## Calculated minimum direct gaps of crystals that contain lead

For 7 crystals that contain lead I calculated the minimum direct gaps with evGW0@PBEsol, running the calculations in VASP. The table lists the results. I took the crystal structures as relaxed with r2SCAN and did not relax them again. The column with the mean atomic mass comes from the formulas, not from the calculations.

\begin{tabular}{lrrr}
\hline
crystal & structure & mean atomic mass (u) & minimum direct gap (eV) \\
\hline
Pb3Te2Se & P-3m1 & 159 & 1.03 \\
ZrTiPb2O6 & P4/mmm & 65 & 2.80 \\
TlPbI3 & Pnma & 158 & 3.33 \\
TlPbBr3 & Pnma & 130 & 3.81 \\
TlPbCl3 & Pnma & 104 & 4.40 \\
GaPbBO4 & Pnma & 50 & 4.82 \\
Ge4PbO9 & C2 & 46 & 5.57 \\
\hline
\end{tabular}

Crystals with a higher mean atomic mass mostly have a smaller minimum direct gap. This does not hold for TlPbBr3 and ZrTiPb2O6: TlPbBr3 has the higher mean atomic mass of the two, 130 u against 65 u, and still the larger minimum direct gap, 3.81 eV against 2.80 eV. I see a steady fall of the minimum direct gap along TlPbCl3 4.40 eV, TlPbBr3 3.81 eV, TlPbI3 3.33 eV, where a single element moves down a group. For Pb3Te2Se I get a mean atomic mass of 159 u and for TlPbI3 one of 158 u, nearly the same. The minimum direct gap, however, is 1.03 eV for Pb3Te2Se and 3.33 eV for TlPbI3.